**Comparing surface energy, band gap, mean nearest-neighbour distance and electron affinity across films with (010) faces**

Each row of the table is one of 13 films with (010) faces. The columns hold surface energy, band gap, mean nearest-neighbour distance and electron affinity, and these were computed in the unnamed code with PBEsol.

```
crystal,crystal structure,film,surface energy (J/m²),band gap (eV),mean nearest-neighbour distance (Å),electron affinity (eV)
K4HfCS6(010),Imm2,5.7 Å,0.3,1.9,2.365,2.159
YS2(010),C2/m,8.5 Å,0.8,1.7,2.459,3.282
Mg3Cd2O5(010),Immm,8.9 Å,0.8,1.6,2.152,3.466
ScIn2Cu3O6(010),C2/m,4.9 Å,1.0,0.8,1.868,3.869
In5Sb2AsP2(010),Cm,8.7 Å,0.5,1.0,2.597,3.926
Ge3SnTe2Se2(010),Cm,8.2 Å,0.3,0.6,2.652,4.067
SiO2(010),Pna2_1,14.1 Å,2.0,3.8,1.601,4.212
AlGaInP3(010),Imm2,7.9 Å,0.8,1.1,2.373,4.248
ZrInAgTe3(010),P2_1/m,8.2 Å,0.4,0.7,2.799,4.307
AlIn2SbP2(010),Imm2,10.6 Å,0.7,0.3,2.517,4.307
InCdAgSe3(010),Cm,8.5 Å,0.3,1.1,2.562,4.443
Ag2GeTeS2(010),Imm2,11.9 Å,0.3,0.2,2.358,4.730
AlGa2In2P5(010),Cm,6.0 Å,0.9,0.5,2.380,4.935
```

Most crystals with a larger electron affinity have a smaller band gap. This is a tendency, not a strict rule. The tendency does not hold everywhere. Take InCdAgSe3(010) and Ge3SnTe2Se2(010). The electron affinity of InCdAgSe3(010) is 4.443 eV and that of Ge3SnTe2Se2(010) is 4.067 eV, so InCdAgSe3(010) has the larger electron affinity. Even so, the band gap of InCdAgSe3(010) is larger than that of Ge3SnTe2Se2(010), 1.1 eV compared with 0.6 eV. Another exception is SiO2(010) compared with Mg3Cd2O5(010). SiO2(010) has the larger electron affinity, 4.212 eV against 3.466 eV. Yet its band gap is larger, 3.8 eV compared with 1.6 eV. Of the crystals in the table, 3 contain sulfur. These have a mean electron affinity of 3.390 eV. The other crystals have a mean of 4.178 eV.